### Calculated Debye temperature, density, mean nearest-neighbour distance and Young's modulus for crystals of space group Amm2

For 16 crystals of space group Amm2, we calculated the Debye temperature, density, mean nearest-neighbour distance and Young's modulus with SevenNet-l3i5, using SevenNet. The results are collected in the table that follows.

```
crystal       elastic Debye temperature (K)  density (g/cm³)  mean nearest-neighbour distance (Å)  Young's modulus (GPa)
Mn2SeSO8                             387.49              3.6                                1.670                  71.08
Al10GaInAs12                         322.37              3.9                                2.489                  78.82
V3Rh5                                279.04             10.0                                2.617                 111.48
TiNbAl4                              414.25              4.3                                2.738                 112.44
VNi2Pd3Si3                           323.78              7.9                                2.409                 114.90
Mn3Ni3Sn2                            308.38              8.8                                2.506                 115.36
V3Mn3Sn2                             318.57              7.9                                2.482                 116.21
Ba2TiPbO6                            386.74              6.8                                2.142                 142.30
SrCaIr2O6                            393.86              8.3                                2.112                 161.58
MnFe6Co                              402.75              8.2                                2.422                 163.75
IrWO5                                398.47              8.0                                1.907                 173.43
TaSbO5                               439.76              6.4                                1.943                 173.86
BaSn2PbO6                            410.50              7.8                                2.195                 178.63
Fe2CoNi3B6                           567.08              7.0                                1.948                 220.39
CoNiB2                               595.91              7.3                                1.954                 248.88
Lu2AlGaB8                            570.31              7.4                                1.971                 258.45
```

The Debye temperature ranges from 279.04 K for V3Rh5 up to 595.91 K for CoNiB2. There is a general tendency in the table for a higher Young's modulus to go along with a higher Debye temperature. The tendency does not hold everywhere. Compared with Mn2SeSO8, Mn3Ni3Sn2 has a higher Young's modulus (115.36 GPa against 71.08 GPa) but a lower Debye temperature (308.38 K against 387.49 K). Likewise, when Ba2TiPbO6 is compared with TiNbAl4, the Young's modulus is higher for Ba2TiPbO6 (142.30 GPa, against 112.44 GPa for TiNbAl4), but the Debye temperature of Ba2TiPbO6 is lower than that of TiNbAl4, with 386.74 K against 414.25 K.